The following table contains the density and volume per atom of 9 crystals that contain indium. None of the values are measured. They were obtained from calculations with PBE in SIESTA. The column for mean atomic mass comes from the chemical formula alone and not from the calculations.

| crystal | structure | mean atomic mass (u) | density (g/cm³) | volume per atom (Å³) |
|---|---|---|---|---|
| InSn | P4/mmm | 116.76 | 6.8 | 28.374 |
| Li2InPb | Heusler | 83.97 | 6.5 | 21.315 |
| GaInO3 | R-3 | 46.51 | 6.5 | 11.812 |
| Ga2In3SbN6 | P3m1 | 57.48 | 6.2 | 15.506 |
| Ti2InC | P6_3/mmc | 55.64 | 6.0 | 15.299 |
| InAlN2 | Pmn2_1 | 42.45 | 5.3 | 13.220 |
| Ga4In2SbAs5 | P3m1 | 83.74 | 5.1 | 27.271 |
| AlGa2InSb4 | P3m1 | 96.04 | 5.0 | 32.116 |
| Cs2LiInI6 | P4/mmm | 114.90 | 4.5 | 42.671 |

In general, the volume per atom is larger where the mean atomic mass is higher, with some exceptions. A case that does not fit is that of InSn and AlGa2InSb4. The mean atomic mass is 116.76 u for InSn and 96.04 u for AlGa2InSb4, and the volume per atom is 28.374 Å³ and 32.116 Å³, so the crystal with the higher mean atomic mass here has the smaller volume per atom.

The values of volume per atom span the interval between GaInO3, at 11.812 Å³, and Cs2LiInI6, at 42.671 Å³. A similar mean atomic mass does not guarantee a similar volume per atom. For InSn the two values are 116.76 u and 28.374 Å³, and for Cs2LiInI6 they are 114.90 u and 42.671 Å³.

As a rule, PBE slightly overestimates volumes, so the densities it gives are slightly too low.